Below are 16 crystals of space group I4/mmm. For each, the shear modulus and elastic constant C13 were calculated. The calculations used PET-OMat-S in UPET 0.3.1.

| crystal | shear modulus (GPa) | C13 (GPa) |
|---|---|---|
| TiW2 | 58 | 159 |
| TaNb4N5 | 87 | 146 |
| Nb2CrN3 | 110 | 145 |
| Nb7Ru | 39 | 142 |
| Fe3Co2 | 87 | 139 |
| NbV4C5 | 186 | 123 |
| Al2Ru | 108 | 117 |
| TaAl2Co | 36 | 114 |
| ZrCu2Si2 | 70 | 102 |
| Zr2Pd | 41 | 98 |
| Ti2AlAg | 37 | 96 |
| NiAgSn | 36 | 77 |
| Cu2Pb | 13 | 57 |
| Hf4As4C | 14 | 56 |
| CdPb4Se5 | 22 | 13 |
| SnPb4Se5 | 22 | 11 |

For NbV4C5, the shear modulus is 186 GPa. No other crystal here reaches that. At the other end stands Cu2Pb, with 13 GPa. The elastic constant C13 tends to follow the shear modulus. It is mostly higher where the shear modulus is higher. NbV4C5 and TiW2 break the tendency. With 186 GPa, the shear modulus of NbV4C5 is higher than the 58 GPa of TiW2. Its elastic constant C13, 123 GPa, is lower than the 159 GPa of TiW2. The mean shear modulus is 106 GPa for the 4 crystals that contain niobium. It is 45 GPa for the remaining ones.